For 20 crystals that contain calcium, the elastic constant C12 and density of states near the Fermi level were calculated with r2SCAN in the unnamed code and are given in the table.

```
crystal                    C12 (GPa)  DOS within 0.2 eV of the Fermi level (states/eV per atom)
Ca3GeAs (Pm-3m)                10.23                                                       0.89
Ca3GeP (Pm-3m)                 12.73                                                       0.88
CaLi (CsCl type)               12.85                                                       0.83
Ca3La3CdPb (R-3m)              17.63                                                       0.99
CaAl2 (cubic Laves)            29.58                                                       0.42
Ca6SiBiN2 (Fm-3m)              30.37                                                       0.49
CaCoNiSn2 (I-4m2)              33.82                                                       0.50
Ca6AuSiN2 (Fm-3m)              34.70                                                       0.57
CaMgHf2P4 (P4/mmm)             35.18                                                       0.19
CaCoNiGe2 (I-4m2)              35.34                                                       0.44
CaMgTi2P4 (P4/mmm)             37.21                                                       0.27
Ca6SiGeN2 (Fm-3m)              37.56                                                       0.77
Ca3SiN (Pm-3m)                 37.70                                                       0.73
Ca6SiSnN2 (Fm-3m)              39.43                                                       0.75
CaCu5 (P6/mmm)                 71.57                                                       0.40
CaRuO3 (cubic perovskite)      85.91                                                       0.22
CaNbO3 (cubic perovskite)      97.33                                                       0.24
CaCuO2 (P4/mmm)               160.95                                                       0.17
Ca2Ti2O5 (P4/mmm)             168.75                                                       0.29
CaCdO2 (P4/mmm)               176.90                                                       0.06
```

Of all entries, CaCdO2 has the highest elastic constant C12 (176.90 GPa) and Ca3GeAs the lowest elastic constant C12 (10.23 GPa). As a tendency, the elastic constant C12 and the density of states near the Fermi level move in opposite directions. Ca6SiGeN2 and CaAl2 are one exception to this tendency: Ca6SiGeN2 has the higher elastic constant C12 (37.56 GPa against 29.58 GPa), yet its density of states near the Fermi level is higher (0.77 states/eV per atom against 0.42 states/eV per atom).